The table lists formation energy, basal-plane lattice thermal conductivity at 300 K and elastic constant C13 for 16 crystals that contain gallium. All values were calculated with PBEsol in the unnamed code.

| crystal | structure | formation energy (eV/atom) | basal-plane lattice thermal conductivity at 300 K (W/(m K)) | C13 (GPa) |
|---|---|---|---|---|
| Ga3In2P5 | R3m | -0.2952 | 31 | 40.0 |
| Ga6SbP5 | P3m1 | -0.3047 | 29 | 37.9 |
| AlGa5As2P4 | P3m1 | -0.2378 | 29 | 30.9 |
| Ga7Sb6As | R3m | -0.1353 | 19 | 26.8 |
| Al2Ga4Sb3P3 | P3m1 | -0.1746 | 16 | 29.9 |
| ScGaIn2O6 | P-6m2 | -2.1725 | 14 | 113.8 |
| AlGaInSb3 | P3m1 | -0.0873 | 13 | 26.9 |
| AlGa2InSb4 | P3m1 | -0.0799 | 13 | 24.8 |
| Al2GaIn2Sb5 | R3m | -0.0813 | 12 | 26.7 |
| Al3GaIn2Sb6 | P3m1 | -0.0788 | 12 | 24.6 |
| Ga4In3Sb7 | R3m | -0.0755 | 10 | 26.5 |
| GaInO3 | R32 | -1.7361 | 9 | 121.9 |
| Ga2In5Sb7 | R3m | -0.0720 | 9 | 25.5 |
| Sc2GaIn2N5 | R3m | -0.7580 | 6 | 101.3 |
| GaAgTe2 | I-42d | -0.2257 | 3 | 41.5 |
| GaAgSe2 | I-42d | -0.4119 | 1 | 52.2 |

The basal-plane lattice thermal conductivity at 300 K and the elastic constant C13 show no clear relation in this table. Of the crystals in the table, 4 contain phosphorus. Mean basal-plane lattice thermal conductivity at 300 K of this group: 26 W/(m K). Mean basal-plane lattice thermal conductivity at 300 K of the others: 10 W/(m K). Ga3In2P5 has the highest basal-plane lattice thermal conductivity at 300 K in the table, 31 W/(m K). The lowest basal-plane lattice thermal conductivity at 300 K belongs to GaAgSe2, with 1 W/(m K). These calculations do not show whether all of these crystals can be made. Some exist only on paper.